## Table of calculated band gaps: crystals that contain calcium

The values in this table come from G0W0@r2SCAN calculations in VASP and cover the band gaps of 12 crystals that contain calcium. A relaxation with r2SCAN precedes these calculations and supplies the crystal structures. The mean atomic mass column derives from the formula of each crystal, not from the calculations.

\begin{tabular}{lrrr}
\hline
crystal & structure & band gap (eV) & mean atomic mass (u) \\
\hline
CaF2 & fluorite & 10.825 & 26.0 \\
Ca2MgO3 & P-3m1 & 6.630 & 25.4 \\
CaWS4 & I4\_1/a & 2.072 & 58.7 \\
CaMg3Se4 & Cm & 4.281 & 53.6 \\
Ca2ZrTiO6 & P4/mmm & 3.585 & 31.5 \\
CaMgAlAgS4 & I-4 & 3.739 & 40.9 \\
SrCaZr2O6 & P4/mmm & 5.228 & 40.6 \\
SrCaO2 & R-3m & 5.410 & 39.9 \\
SrCaSn2O6 & P4/mmm & 3.708 & 46.1 \\
SrCaO2 & P-3m1 & 5.241 & 39.9 \\
Ca3HfSnO7 & I4mm & 4.918 & 44.1 \\
CaWSe4 & I4\_1/a & 1.333 & 90.0 \\
\hline
\end{tabular}

Where the mean atomic mass is higher, the band gap is mostly smaller. Ca3HfSnO7 departs from this tendency: its mean atomic mass is higher than that of Ca2ZrTiO6 (44.1 u against 31.5 u), yet its band gap is larger (4.918 eV against 3.585 eV). CaF2 has the largest band gap in the table, at 10.825 eV, and CaWSe4 the smallest, at 1.333 eV.